Data set of net spin moments per atom for crystals that contain selenium

For 6 crystals that contain selenium, the table reports the net spin moments per atom. These are calculated values: GPAW was used with WC throughout. The calculations use structures that had first been relaxed with PBE. The mean atomic mass depends only on the formula and is listed for reference, not as a calculated result.

```
crystal             net moment per atom (μB)  mean atomic mass (u)
Fe3Se2S (P-3m1)                         0.92                    60
Fe3Se2S (P-6m2)                         1.10                    60
Fe2TeSe (P-6m2)                         1.08                    80
V4AlSe8 (F-43m)                         0.37                    66
Fe3Se2S (P6_3/mmc)                      1.15                    60
KLaRu2Se6 (P4/mmm)                      0.16                    85
```

The mean atomic mass and the net spin moment per atom tend to run in opposite directions here: a higher mean atomic mass usually comes with a smaller net spin moment per atom. Not every pair follows the trend. Fe2TeSe, whose mean atomic mass is higher than that of Fe3Se2S (P-3m1) (80 u versus 60 u), has a net spin moment per atom of 1.08 μB, which is larger than the 0.92 μB found for Fe3Se2S (P-3m1). The largest net spin moment per atom in the table belongs to Fe3Se2S (P6_3/mmc), at 1.15 μB. The smallest belongs to KLaRu2Se6, at 0.16 μB. If the table is split into the 3 crystals that contain sulfur and the rest, the mean net spin moment per atom is 1.06 μB for the first group and 0.54 μB for the second.